I calculated the volume per atom, formation energy and density of states near the Fermi level for 9 crystals that contain selenium with rev-vdW-DF2, using VASP 6.6.1, and list the results below.

```
crystal            volume per atom (Å³)  formation energy (eV/atom)  DOS within 0.2 eV of the Fermi level (states/eV per atom)
VReSe4 (P-6m2)                    19.84                      -0.424                                                       0.76
NbPtSe2S2 (P-6m2)                 19.86                      -0.571                                                       0.70
NbMoSe4 (Cm)                      20.86                      -0.772                                                       0.62
Ni2Sb2Se3S3 (R3)                  21.91                      -0.226                                                       0.59
HfPtMoSe6 (R3)                    22.36                      -0.583                                                       0.79
ReSn2Se3S3 (P3m1)                 22.82                      -0.272                                                       0.41
Zn2TeSe (C2/m)                    23.91                      -0.244                                                       0.28
CaZnSn2Se4 (P4mm)                 25.94                      -0.667                                                       0.23
PbSe (NiAs type)                  29.71                      -0.520                                                       0.03
```

Ni2Sb2Se3S3 has the highest formation energy in the table, at -0.226 eV/atom, and NbMoSe4 the lowest, at -0.772 eV/atom. In this set, knowing the density of states near the Fermi level of a crystal tells little about its formation energy. Mean formation energy: -0.356 eV/atom for the 3 crystals that contain sulfur, -0.535 eV/atom for the rest.